Crystals that contain scandium: elastic constant C11, shear modulus, elastic constant C44 and volume per atom

This table covers 9 crystals that contain scandium. For each, it gives the elastic constant C11, shear modulus, elastic constant C44 and volume per atom, calculated with MACE-MPA-0 in MACE.

```
crystal    structure  C11 (GPa)  shear modulus (GPa)  C44 (GPa)  volume per atom (Å³)
LuScAl2O6      P-3m1      289.8                97.77      141.8                  11.0
La2ScInO6         R3      239.7                54.29       54.8                  14.3
Sc3InC         Pm-3m      195.7                82.75       90.8                  18.7
LaScIn2O6      P-6m2      176.8                16.85       27.2                  15.1
Sc3BiO6           R3      248.6                64.00       64.2                  13.1
Sc4AlN5         I4/m      405.4               150.43      169.3                  10.9
RbScZnN2       P-4m2       96.4                20.84        6.1                  19.5
ScAg       CsCl type      100.1                33.80       46.0                  20.4
Sc3Mn3Sn2      P-6m2       81.7                22.43       21.1                  19.4
```

- A trend links the two properties. When the shear modulus is higher, the elastic constant C44 is usually higher as well.
- RbScZnN2 and LaScIn2O6 go against this trend. The shear modulus of RbScZnN2 is higher (20.84 GPa against 16.85 GPa). Yet its elastic constant C44 is lower: 6.1 GPa against 27.2 GPa.
- The elastic constant C44 ranges from 6.1 GPa for RbScZnN2 to 169.3 GPa for Sc4AlN5.